# Table of calculated minimum direct gaps for crystals of three elements

For 11 crystals of three elements, the minimum direct gaps were calculated with PBEsol using GPAW 26.7.0. The results are collected in the following table. The crystal structures used in these calculations had previously been relaxed with PBE. Unlike the other columns, the mean atomic mass is derived from the formula alone and was not calculated.

\begin{tabular}{lrrr}
\hline
crystal & structure & minimum direct gap (eV) & mean atomic mass (u) \\
\hline
YHO & Fddd & 2.4 & 35 \\
GePSe3 & P2\_1/c & 1.4 & 68 \\
Zr2HfO6 & P-3m1 & 3.6 & 51 \\
HgCdSe2 & C2 & 0.5 & 118 \\
Y2Ti2O7 & Fd-3m & 2.8 & 35 \\
AlGa2N3 & Imm2 & 2.3 & 35 \\
Al2CdTe4 & spinel & 0.7 & 97 \\
CuRhO2 & R-3m & 0.9 & 50 \\
AlH3O3 & P2\_12\_12\_1 & 5.6 & 11 \\
MgGeO3 & C2/c & 2.5 & 29 \\
HgAl2Se4 & spinel & 0.4 & 81 \\
\hline
\end{tabular}

Across the table, the minimum direct gap tends to decrease as the mean atomic mass increases, though not in every case. The tendency does not hold for Zr2HfO6 and YHO: with 51 u the mean atomic mass of Zr2HfO6 is higher than the 35 u of YHO, while the minimum direct gap of Zr2HfO6, 3.6 eV, is larger than that of YHO, 2.4 eV.